Computed longitudinal speed of sound, bulk modulus, Poisson's ratio and density for crystals of four elements

For 13 crystals of four elements, the longitudinal speed of sound, bulk modulus, Poisson's ratio and density were calculated with SevenNet-l3i5 using SevenNet, and the results are collected below.

```
crystal             longitudinal speed of sound (km/s)  bulk modulus (GPa)  Poisson's ratio  density (g/cm³)
VWCN (P3m1)                                        6.9              308.36             0.28           11.125
ZrHf2TaN4 (I-4m2)                                  5.8              279.31             0.34           12.287
Lu2AlGaB8 (Amm2)                                   6.7              191.31             0.27            7.382
YCo3NiB (P6/mmm)                                   5.7              170.10             0.35            7.492
KLaNb2O6 (P4/mmm)                                  6.8              167.04             0.32            5.601
La2MgGeO6 (P4/mmm)                                 6.6              162.59             0.26            6.543
Mg4SiGeO8 (P3m1)                                   7.4              111.72             0.27            3.486
Ta9FeCoS6 (P-6)                                    3.6               99.47             0.38           10.410
NaYZr2O6 (Pmm2)                                    5.0               83.70             0.42            4.201
Sr2AgAuO4 (C2/m)                                   4.0               74.30             0.32            6.926
Sr2NiCuAs2 (P-6m2)                                 4.2               58.87             0.28            5.569
K8NbGaO8 (C2/m)                                    3.6               22.94             0.33            2.706
CsRbHfCl6 (F-43m)                                  2.1                9.69             0.33            3.396
```

Across the table, a higher density and a higher bulk modulus generally occur together. The trend does not hold for Ta9FeCoS6 and KLaNb2O6, among others: Ta9FeCoS6 has the higher density of the two (10.410 g/cm³ against 5.601 g/cm³) but a lower bulk modulus (99.47 GPa against 167.04 GPa).